Computed values of elastic constant C44, Young's modulus and elastic constant C33 for crystals of space group I422

In the table that follows, 13 crystals of space group I422 are listed together with their elastic constant C44, Young's modulus and elastic constant C33, as calculated with MACE-MPA-0 in MACE 0.3.16.

| crystal | C44 (GPa) | Young's modulus (GPa) | C33 (GPa) |
|---|---|---|---|
| Cr4BC | 215.1 | 520.1 | 539 |
| SrCaO4 | 16.2 | 85.2 | 228 |
| Al4CuRu | 60.7 | 129.8 | 192 |
| Zr4CoAu | 27.7 | 68.0 | 190 |
| MnFeGe4 | 30.6 | 121.9 | 168 |
| Zr4CoAg | 21.3 | 48.4 | 164 |
| Al4CuAg | 19.7 | 70.1 | 163 |
| Zr4CoCu | 23.3 | 62.8 | 152 |
| In4CuPd | 17.0 | 57.5 | 92 |
| In4NiCu | 18.9 | 64.0 | 89 |
| CoAuPb4 | 10.0 | 38.8 | 88 |
| AuRhBi4 | 5.9 | 28.8 | 85 |
| In4NiAg | 10.4 | 44.6 | 81 |

In general, a higher Young's modulus is accompanied by a higher elastic constant C44, although the relation is not strict. An exception is provided by SrCaO4 and Zr4CoAg. The Young's modulus is higher for SrCaO4, at 85.2 GPa compared with 48.4 GPa, yet the elastic constant C44 of SrCaO4 is lower, at 16.2 GPa compared with 21.3 GPa.

Among the crystals listed, Cr4BC has the highest elastic constant C44, at 215.1 GPa, whereas the lowest elastic constant C44, 5.9 GPa, belongs to AuRhBi4. When one element is exchanged for its heavier homologue down the group, as in Zr4CoCu 23.3 GPa, Zr4CoAg 21.3 GPa, Zr4CoAu 27.7 GPa, the elastic constant C44 does not change in a single direction.